**Sheets that contain titanium: calculated layer spacing and density of states near the Fermi level**

I calculated the layer spacing and density of states near the Fermi level of 11 sheets that contain titanium with LDA in CP2K and list the results in the table below.

| crystal | form | layer spacing (Å) | DOS within 0.2 eV of the Fermi level (states/eV per atom) |
|---|---|---|---|
| TiS2 | 5 layers | 5.4516 | 0.21 |
| TiSnSe4 | 2 layers | 5.9367 | 0.23 |
| TiSnSe2S2 | 2 layers | 5.7994 | 0.25 |
| TiSeS | 4 layers | 5.7225 | 0.25 |
| TiSe2 | turned 180°, Se over a deeper Se | 6.0617 | 0.30 |
| ZrTiTe2N | 2 layers | 9.9622 | 0.39 |
| TiTeSe | parallel, Se over Te | 6.9214 | 0.41 |
| TiTe2 | turned 180°, Te over a deeper Te | 6.6758 | 0.46 |
| TiMoS4 | 2 layers | 5.7613 | 0.55 |
| ZrTiBr2 | parallel, Br over a hollow | 9.2267 | 0.59 |
| TiCdNiTe4 | 2 layers | 13.5677 | 0.75 |

At the upper end of the layer spacing values lies TiCdNiTe4 with 13.5677 Å. At the lower end lies TiS2 with 5.4516 Å. As a rule, though not without exceptions, the crystals with a larger layer spacing are also those whose density of states near the Fermi level is higher. Compare TiSe2 and TiMoS4. The layer spacing of TiSe2 is larger (6.0617 Å against 5.7613 Å), but its density of states near the Fermi level is lower (0.30 states/eV per atom against 0.55 states/eV per atom), contrary to the tendency. A nearly identical layer spacing (5.7225 Å for TiSeS, 5.7613 Å for TiMoS4) does not imply a similar density of states near the Fermi level: the values are 0.25 states/eV per atom and 0.55 states/eV per atom.